### Table of outward shift of the neighbours and defect formation energy for sulfur vacancies in crystals that contain sulfur

The table lists the outward shift of the neighbours and defect formation energy of 8 sulfur vacancies in crystals that contain sulfur. All values were calculated with MACE-MPA-0 in MACE.

```
crystal  crystal structure                                                                               defect  mean outward shift of neighbours (Å)  defect formation energy (eV)
SiS                      –                                                   S vacancy, sheet, cell of 47 atoms                                  -0.2                           1.0
Zn2SeS                P3m1                                            S vacancy (site 1 of 3), cell of 47 atoms                                  -0.2                           3.6
MoSeS                    –                                                   S vacancy, sheet, cell of 35 atoms                                   0.0                           2.8
MgSO4                 Cmcm                                                          S vacancy, cell of 35 atoms                                  -0.4                           9.1
Ti2SeS                Imm2                                                          S vacancy, cell of 31 atoms                                   0.1                           3.9
Mg2SeS               F-43m                                                          S vacancy, cell of 31 atoms                                  -0.1                           4.6
ZnCd3S4              P-43m                                                          S vacancy, cell of 31 atoms                                  -0.3                           2.5
ZnS                 P6_3mc  S vacancy (site 2 of 2), −1.5% biaxial strain in the (0001) plane, cell of 31 atoms                                  -0.3                           1.9
```

In this table, the outward shift of the neighbours and the defect formation energy show no clear relation. If only the 4 crystals that contain selenium are counted, the mean outward shift of the neighbours is -0.1 Å. The other crystals give a mean of -0.3 Å. The defect energies assume exchange of atoms with the pure elements. The defects are neutral.